### Computed net spin moments per atom for crystals of space group P3m1 that contain sulfur

We calculated the net spin moments per atom of 15 crystals of space group P3m1 that contain sulfur using r2SCAN as implemented in VASP 6.6.1. The table below collects the values. The structures used here had first been relaxed with PBE+D3(BJ). Unlike the other columns, the mean atomic mass required no calculation beyond the formula.

```
crystal     net moment per atom (μB)  mean atomic mass (u)
ReWSe3S                        0.156                106.50
Pt2Re2SeS7                     0.070                 88.83
VPtSe2S2                       0.181                 78.01
V2Sn3Se8S2                     0.150                 76.93
VWSe2S2                        0.152                 76.14
TiReSe2S2                      0.117                 76.02
NbReW2S8                       0.021                 75.27
ReMo3Se2S6                     0.073                 68.70
ReWMo2S8                       0.068                 68.20
HfReMo2S8                      0.060                 67.76
Ti3V2Se8S2                     0.139                 62.76
V2Sn3Se2S8                     0.137                 58.16
VSnSeS3                        0.176                 57.47
VSbS4                          0.181                 50.16
VSnS4                          0.167                 49.65
```

Among the 7 crystals that contain rhenium, the net spin moment per atom averaged 0.081 μB, against 0.160 μB among the rest. There was no obvious pattern connecting the net spin moment per atom to the mean atomic mass in this set.